Calculated formation energy, volume per atom and density of crystals that contain tantalum

Below are 14 crystals that contain tantalum with their formation energy, volume per atom and density. All values come from PBE calculations run in VASP.

```
crystal	structure	formation energy (eV/atom)	volume per atom (Å³)	density (g/cm³)
Ta3NbS10	Pmm2	-0.60	22.863	4.96
Li4TaSbO6	C2	-2.10	10.971	5.38
LiTaO3	R3	-2.60	11.921	6.57
TaV5N6	P-6m2	-1.14	9.064	7.93
Ta2VO6	Cmmm	-2.63	11.604	8.09
TaGeC2	P6_3mc	0.33	13.441	8.57
LuTaO4	Cmmm	-3.22	12.952	8.97
Ta2Nb2As3P	P1	-0.70	17.230	9.68
Ta2WMoP4	Pm	-0.65	15.461	10.28
TiTaN	P4/nmm	-0.77	12.754	10.54
Ti3Ta5C4	P3m1	-0.55	13.531	11.21
Ta3VB4	Pm	-0.79	10.882	12.15
Ta3Sb2	R-3m	-0.02	21.489	12.15
TaNbW2	C2/m	-0.06	16.983	15.68
```

At the two ends of the formation energy range are TaGeC2, with 0.33 eV/atom, and LuTaO4, with −3.22 eV/atom. The volume per atom and the formation energy tend to rise together: where the volume per atom is larger, the formation energy is usually higher.

Compare LuTaO4 and Ta3VB4: the volume per atom of LuTaO4 is larger (12.952 Å³ against 10.882 Å³), while its formation energy of −3.22 eV/atom is lower than the −0.79 eV/atom of Ta3VB4. Ta3NbS10 and TaGeC2 also go against the trend: Ta3NbS10 has the larger volume per atom (22.863 Å³ against 13.441 Å³), yet its formation energy is lower than that of TaGeC2 (−0.60 eV/atom against 0.33 eV/atom). The volume per atom hardly separates LuTaO4 (12.952 Å³) from TiTaN (12.754 Å³). The formation energy does, at −3.22 eV/atom against −0.77 eV/atom. Crystals that contain oxygen (4 of them) average −2.64 eV/atom in formation energy, compared with −0.49 eV/atom for the remaining entries.